### Volume per atom, formation energy and density of crystals of space group P-6m2

The values in this table are calculated volume per atom, formation energy and density for 18 crystals of space group P-6m2, obtained with PBE+D3(BJ) as implemented in GPAW. The column of mean atomic mass is derived from the formula alone and involves no calculation.

| crystal | volume per atom (Å³) | formation energy (eV/atom) | mean atomic mass (u) | density (g/cm³) |
|---|---|---|---|---|
| HfTaW2Se8 | 21.206 | -0.73 | 113.2 | 8.87 |
| TaInSe4 | 22.700 | -0.41 | 101.9 | 7.46 |
| MoTeSe | 21.724 | -0.46 | 100.8 | 7.71 |
| NbW2MoSe8 | 20.053 | -0.66 | 99.0 | 8.20 |
| TaAlSe4 | 20.864 | -0.58 | 87.3 | 6.95 |
| Ga2TeSe | 27.289 | -0.41 | 86.5 | 5.26 |
| GaInSe2 | 26.675 | -0.51 | 85.6 | 5.33 |
| Mo2Se3S | 19.055 | -0.76 | 76.8 | 6.69 |
| InS | 25.953 | -0.61 | 73.4 | 4.70 |
| VWS4 | 16.960 | -0.98 | 60.5 | 5.92 |
| NbInS4 | 20.049 | -0.61 | 56.0 | 4.64 |
| TiSeS | 19.565 | -1.13 | 53.0 | 4.50 |
| FeSbS4 | 18.891 | -0.14 | 51.0 | 4.48 |
| NbPF | 15.394 | -1.00 | 47.6 | 5.14 |
| NbNiS4 | 17.558 | -0.71 | 46.6 | 4.41 |
| TiNbS4 | 18.451 | -1.23 | 44.8 | 4.04 |
| CdSiN2 | 14.216 | 0.98 | 42.1 | 4.92 |
| InB7P8 | 16.652 | 0.27 | 27.4 | 2.73 |

Across the table, the density tends to be higher in crystals whose mean atomic mass is higher. FeSbS4 departs from this pattern relative to CdSiN2. Its mean atomic mass is higher, 51.0 u against 42.1 u, while its density is lower, 4.48 g/cm³ against 4.92 g/cm³.

Although its atoms are heavier, FeSbS4 is less dense than CdSiN2. The reason is the volume per atom: 18.891 Å³ for FeSbS4 against 14.216 Å³ for CdSiN2. Density is mean atomic mass over volume per atom, and here the volume outweighs the mass. Of the crystals, 3 contain tantalum. Their mean density is 7.76 g/cm³, compared with 5.24 g/cm³ for the remainder. At 8.87 g/cm³, the density of HfTaW2Se8 is the highest in the table. The lowest is that of InB7P8, at 2.73 g/cm³.